# Computed density of states near the Fermi level, work function and surface energy for films with (100) faces

The table collects the calculated density of states near the Fermi level, work function and surface energy of 17 films with (100) faces, obtained with PBEsol as implemented in VASP.

| crystal | crystal structure | film | DOS within 0.2 eV of the Fermi level (states/eV per atom) | work function (eV) | surface energy (J/m²) |
|---|---|---|---|---|---|
| LaOs2Si2(100) | I4/mmm | 8.4 Å | 0.765 | 4.30 | 2.343 |
| PdSe2(100) | Pa-3 | 6.2 Å | 0.264 | 5.04 | 0.330 |
| HfCoNiSi2(100) | I-4m2 | 7.4 Å | 0.747 | 4.50 | 2.596 |
| La2CdRh2(100) | P4/mbm | 3.8 Å | 0.743 | 2.75 | 1.089 |
| HfH2(100) | I4/mmm | 3.5 Å | 0.509 | 3.15 | 1.881 |
| MnFeGe4(100) | I422 | 8.8 Å | 0.714 | 4.62 | 1.711 |
| CaIn(100) | I4/mmm | 7.3 Å | 0.773 | 3.92 | 0.934 |
| Ni3Sn2(100) | Pnma | 7.1 Å | 0.768 | 4.57 | 1.600 |
| Si3GeC2(100) | I-4m2 | 8.2 Å | 0.185 | 4.53 | 1.344 |
| LaSn2(100) | Cmmm | 6.8 Å | 0.942 | 3.73 | 0.991 |
| VReSi4(100) | C2/m | 11.5 Å | 0.536 | 4.50 | 2.681 |
| Ti2Co(100) | I4/mmm | 11.8 Å | 1.170 | 3.85 | 2.615 |
| TiW3(100) | C2/m | 13.4 Å | 0.868 | 4.79 | 3.240 |
| Co3Ag(100) | Pmmn | 6.2 Å | 1.035 | 5.00 | 1.887 |
| ZrGa3(100) | I4/mmm | 7.7 Å | 0.666 | 4.24 | 1.704 |
| TaWN2(100) | Pmn2_1 | 7.6 Å | 0.400 | 3.85 | 1.655 |
| TiAg(100) | P4/nmm | 8.6 Å | 0.856 | 3.72 | 1.839 |

For the crystals considered here, surface energy and work function vary largely independently of each other.